For 9 crystals that contain copper we calculated the minimum direct gaps with rev-vdW-DF2, using VASP. The results are collected in the table below. The column for mean atomic mass requires no calculation, since it is fixed by the formula of each crystal.

| crystal | structure | minimum direct gap (eV) | mean atomic mass (u) |
|---|---|---|---|
| CuSn2SbBr8 | P4mm | 0.54 | 88 |
| CuC2N3 | Cmcm | 2.36 | 22 |
| CuBiNF | P3m1 | 0.77 | 76 |
| CuBiSCl2 | Cmcm | 0.65 | 75 |
| CuBiHN | R3m | 0.43 | 72 |
| Cu2WSe2S2 | P2 | 1.41 | 76 |
| CuBiO2 | Pma2 | 1.12 | 76 |
| InCuBrCl | Amm2 | 0.34 | 73 |
| InCuBr4 | C2/m | 0.36 | 83 |

CuC2N3 shows the largest minimum direct gap (2.36 eV) and InCuBrCl the smallest (0.34 eV). The data show no consistent trend linking the mean atomic mass to the minimum direct gap. The mean minimum direct gap is 0.41 eV for the 3 crystals that contain bromine and 1.12 eV for those that do not.